### Results for point defects in crystals that contain magnesium: distance to the site's neighbours, change in volume per atom and substitution energy

What follows is a table of 10 point defects in crystals that contain magnesium together with their distance to the site's neighbours, change in volume per atom and substitution energy, each value calculated with PET-OMat-S in UPET.

```
crystal,crystal structure,defect,mean distance to neighbours (Å),change in volume (%),substitution energy (eV)
Mg4ZnO5,R-3m,"Li-doped, cell of 40 atoms",2.1659,0.2,2.04
Mg4SiGeO8,P3m1,"Sn-doped, cell of 28 atoms",2.4253,7.5,3.69
MgCu2,cubic Laves,"Ni-doped, cell of 24 atoms",2.4678,-0.5,-0.09
YMg2B6,Cmmm,"Hf-doped, cell of 36 atoms",2.5332,-2.0,-1.23
LaMg4Si3,P4/mmm,"Ge-doped, cell of 32 atoms",2.7499,0.3,-0.34
MgZn2Hg2Te5,I-4m2,"Au-doped, cell of 50 atoms",2.7663,-0.5,1.89
Mg2Si,antifluorite,"P-doped, cell of 24 atoms",2.7870,-0.7,-0.85
MgSe,rock salt,"Te-doped, cell of 54 atoms",2.8674,1.0,1.10
MgAu,CsCl type,"Zn-doped, cell of 32 atoms",2.8934,-0.1,0.96
Mg2Hg,Pnma,"Al-doped, cell of 24 atoms",3.0049,-0.5,0.77
```

Among all entries, Sn-doped Mg4SiGeO8 shows the highest substitution energy and Hf-doped YMg2B6 the lowest substitution energy, with values of 3.69 eV and -1.23 eV respectively. As a broad tendency, the crystals with a larger change in volume per atom are also the ones with a higher substitution energy, though not in every case.

The comparison between Ge-doped LaMg4Si3 and Au-doped MgZn2Hg2Te5 departs from this pattern, since Ge-doped LaMg4Si3 has the larger change in volume per atom, 0.3 % against -0.5 %, while its substitution energy is lower, -0.34 eV against 1.89 eV. Likewise, Te-doped MgSe has a larger change in volume per atom than Li-doped Mg4ZnO5 (1.0 % against 0.2 %), and still the substitution energy of Te-doped MgSe is lower, with 1.10 eV compared with 2.04 eV.

The defect energies are for neutral defects, where atoms are exchanged with the pure elements.